## Antimony-doped crystals: maximum gap near the Fermi level and change in volume per atom

For this table I ran VASP with PBEsol on 8 antimony-doped crystals and took their maximum gap near the Fermi level and change in volume per atom from the output.

| crystal | crystal structure | defect | max. gap near the Fermi level (eV) | change in volume (%) |
|---|---|---|---|---|
| BaTiO3 | Amm2 | Sb-doped, cell of 30 atoms | 2.22 | 0.27 |
| HfSnO4 | Cmmm | Sb-doped, cell of 24 atoms | 1.45 | 1.08 |
| Si4GeC5 | I-4 | Sb-doped, cell of 40 atoms | 1.32 | 1.36 |
| SiGe2Sn3N8 | C2/m | Sb-doped, cell of 28 atoms | 0.95 | 0.80 |
| Mg2SiSnN4 | I-4 | Sb-doped, cell of 32 atoms | 0.34 | 2.88 |
| Si7Ge | R3m | Sb-doped, cell of 32 atoms | 0.33 | 1.12 |
| NbO2 | I4_1/a | Sb-doped, cell of 24 atoms | 0.31 | 3.42 |
| HfSnS4 | P2_1 | Sb-doped, cell of 24 atoms | 0.24 | 11.20 |

The change in volume per atom ranges from 0.27 % for Sb-doped BaTiO3 up to 11.20 % for Sb-doped HfSnS4. Where the maximum gap near the Fermi level is larger, the change in volume per atom is mostly smaller. Compare Sb-doped HfSnO4 with Sb-doped SiGe2Sn3N8. The maximum gap near the Fermi level of Sb-doped HfSnO4 is 1.45 eV, that of Sb-doped SiGe2Sn3N8 0.95 eV, but the change in volume per atom of Sb-doped HfSnO4, 1.08 %, is larger than that of Sb-doped SiGe2Sn3N8, 0.80 %.